The table lists the Fermi velocity and density of states near the Fermi level of 7 crystals of two elements, calculated with optB88-vdW in VASP. Before the calculations, each structure was relaxed using PBE. Unlike the other columns, the mean atomic mass is fixed by the formula alone.

```
crystal             mean Fermi velocity (×10⁵ m/s)  mean atomic mass (u)  DOS within 0.2 eV of the Fermi level (states/eV per atom)
NbB2 (P6/mmm)                                  8.0                    38                                                        0.3
Ge3C (P3m1)                                    4.3                    57                                                        0.2
AlPt (CsCl type)                               9.3                   111                                                        0.3
VW (Cmmm)                                      5.0                   117                                                        0.9
GePb (zinc blende)                             8.1                   140                                                        0.2
IrRu (P4/mmm)                                  6.7                   147                                                        0.9
IrRu (R-3m)                                    6.8                   147                                                        1.0
```

The Fermi velocity does not follow the density of states near the Fermi level in any clear way here. Of all entries, AlPt has the highest Fermi velocity (9.3 ×10⁵ m/s) and Ge3C the lowest Fermi velocity (4.3 ×10⁵ m/s).